For 10 crystals that contain nickel, density and density of states near the Fermi level were calculated with rev-vdW-DF2 in VASP and are given in the table.

| crystal | structure | density (g/cm³) | DOS within 0.2 eV of the Fermi level (states/eV per atom) |
|---|---|---|---|
| Ni2Pt2SiGe | P4mm | 12.62 | 0.142 |
| CoNiSi2 | Pmc2_1 | 6.08 | 0.333 |
| InNiCuSn | Pmn2_1 | 8.46 | 0.387 |
| NiCuAuSn | Pmn2_1 | 11.93 | 0.443 |
| MnNiSe2 | R3m | 5.75 | 0.522 |
| NiSe | R3m | 7.20 | 0.550 |
| MnNiS2 | R3m | 4.37 | 0.797 |
| Ni2AsCl | P4mm | 5.57 | 0.802 |
| NiO2 | Fmmm | 3.99 | 1.052 |
| CrNi2Se4 | P-42m | 5.45 | 1.094 |

In most pairs of crystals, the one with the higher density had the lower density of states near the Fermi level. The comparison of NiCuAuSn with CoNiSi2 ran the other way. With 11.93 g/cm³ against 6.08 g/cm³, NiCuAuSn had the higher density, yet its density of states near the Fermi level of 0.443 states/eV per atom was higher than the 0.333 states/eV per atom of CoNiSi2. Of the crystals listed, CrNi2Se4 had the highest density of states near the Fermi level, 1.094 states/eV per atom, and Ni2Pt2SiGe the lowest density of states near the Fermi level, 0.142 states/eV per atom.